Mean nearest-neighbour distance and band gap in single layers that contain selenium

For 9 single layers that contain selenium I computed the mean nearest-neighbour distance and band gap using PBE+D3(BJ) as implemented in Quantum ESPRESSO 7.5. The values are collected below.

| crystal | mean nearest-neighbour distance (Å) | band gap (eV) |
|---|---|---|
| Bi3Se4 | 2.902 | 0.00 |
| CuSe | 2.436 | 0.00 |
| GaTlSeS | 2.543 | 0.41 |
| GaSbTeSe2 | 2.763 | 0.44 |
| InSbSe3 | 2.771 | 0.73 |
| Bi4TeSe5 | 2.913 | 0.95 |
| Bi2TeSe2 | 2.941 | 1.18 |
| Sn4SeS7 | 2.596 | 1.36 |
| Ga2SeS | 2.410 | 2.22 |

The mean nearest-neighbour distance and the band gap appear unrelated here. Averaged over the 3 crystals that contain sulfur, the band gap is 1.33 eV. For the rest it is 0.55 eV.